For 11 crystals of space group Amm2, the volume per atom and maximum zone-centre phonon frequency without LO shift were calculated with PET-OMat-S using UPET. The results are given in the table below.

| crystal | volume per atom (Å³) | max. phonon at Γ, no LO shift (cm⁻¹) |
|---|---|---|
| GaIn3Sb4 | 34.9 | 178.28 |
| AlGa7Ag4 | 20.1 | 215.04 |
| MnCu7Sb4 | 16.6 | 227.16 |
| MgZnCd2Se4 | 27.5 | 280.00 |
| Mg7ZnTe2Se6 | 28.2 | 306.37 |
| Al2Sb2AsP3 | 25.4 | 430.00 |
| ZrHfTi2Si8 | 15.5 | 434.42 |
| La2NiSi6 | 19.6 | 442.84 |
| NbFePb2O6 | 13.7 | 672.29 |
| MgV2SiO8 | 11.4 | 908.09 |
| TaNb2VO10 | 17.0 | 957.04 |

- A tendency was seen for the volume per atom to be smaller in crystals with a higher maximum zone-centre phonon frequency without LO shift.
- For Mg7ZnTe2Se6 and AlGa7Ag4, the relation was reversed: Mg7ZnTe2Se6 had the higher maximum zone-centre phonon frequency without LO shift (306.37 cm⁻¹, compared with 215.04 cm⁻¹), yet its volume per atom (28.2 Å³) was larger than that of AlGa7Ag4 (20.1 Å³).
- Another exception concerned Al2Sb2AsP3 and MnCu7Sb4. The maximum zone-centre phonon frequency without LO shift of Al2Sb2AsP3, 430.00 cm⁻¹, was higher than the 227.16 cm⁻¹ of MnCu7Sb4, whereas its volume per atom, 25.4 Å³, was larger than the 16.6 Å³ found for MnCu7Sb4.
- For the 3 crystals that contain oxygen, the volume per atom averaged 14.0 Å³. The other crystals averaged 23.5 Å³.

These results do not indicate whether every crystal can be made. Some of the structures exist only as theoretical proposals.